The following 13 crystals of space group I4/mmm were calculated with HSE03 in the unnamed code, and the table reports their minimum direct gaps. All calculations start from structures relaxed with PBEsol. The mean atomic mass column follows from the formula of each crystal and is included for reference.

| crystal | minimum direct gap (eV) | mean atomic mass (u) |
|---|---|---|
| Al3InN4 | 4.384 | 31 |
| Ba8Bi4H2O | 0.874 | 130 |
| Y3InN4 | 1.732 | 55 |
| Li5BrCl4 | 7.156 | 26 |
| Sc3InN4 | 1.591 | 38 |
| Ba3In2O5F2 | 4.184 | 63 |
| Mg3In2O5F2 | 2.290 | 35 |
| Ba8As4H2O | 1.040 | 94 |
| Ba8Sb4H2O | 0.957 | 107 |
| In2Pb3O5F2 | 2.991 | 81 |
| Lu3InN4 | 1.629 | 87 |
| Ca2GeO4 | 5.320 | 31 |
| Ba8P4H2O | 1.072 | 83 |

In general, the minimum direct gap falls as the mean atomic mass rises, though not in every case. The trend does not hold for In2Pb3O5F2 and Sc3InN4. Although the mean atomic mass of In2Pb3O5F2 is higher (81 u compared with 38 u), its minimum direct gap of 2.991 eV is larger than the 1.591 eV of Sc3InN4. A consistent decrease of the minimum direct gap is seen down the group: Ba8P4H2O 1.072 eV, Ba8As4H2O 1.040 eV, Ba8Sb4H2O 0.957 eV, Ba8Bi4H2O 0.874 eV. For the 4 entries that contain hydrogen, the minimum direct gap averages 0.986 eV. The corresponding mean for the other entries is 3.475 eV. The minimum direct gaps range from 0.874 eV for Ba8Bi4H2O to 7.156 eV for Li5BrCl4.